Crystals of space group P4/mmm that contain sulfur: elastic constant C11 and elastic constant C44

The table below holds the elastic constant C11 and elastic constant C44 for 16 crystals of space group P4/mmm that contain sulfur. All values are computed with PBEsol in VASP 6.6.1.

| crystal | C11 (GPa) | C44 (GPa) |
|---|---|---|
| CaYPS | 143.14 | 42 |
| CaYSbS | 104.78 | 29 |
| TlCu4S3 | 91.96 | 18 |
| Ge4TeSe2S | 117.38 | 13 |
| AlSnS2F | 171.99 | 49 |
| CdHgTeS | 102.18 | 20 |
| Cd2SeS | 119.66 | 30 |
| Zn2SeS | 144.02 | 46 |
| GeSnS2 | 112.81 | 24 |
| CaYAsS | 132.03 | 39 |
| Sn2SeS | 98.17 | 18 |
| CdPtS2 | 184.66 | 20 |
| MgPbSeS | 110.00 | 23 |
| Ge4Se3S | 132.62 | 33 |
| LaSc2S4I | 88.66 | 6 |
| Sn2Pb2TeSe2S | 93.05 | 12 |

In this table AlSnS2F reaches the highest elastic constant C44, 49 GPa, while LaSc2S4I has the lowest elastic constant C44, 6 GPa. On the whole, a higher elastic constant C11 goes with a higher elastic constant C44 in this table. Against this tendency, the elastic constant C44 of CdPtS2 (20 GPa) is lower than that of CaYAsS (39 GPa), although CdPtS2 has a higher elastic constant C11 (184.66 GPa against 132.03 GPa).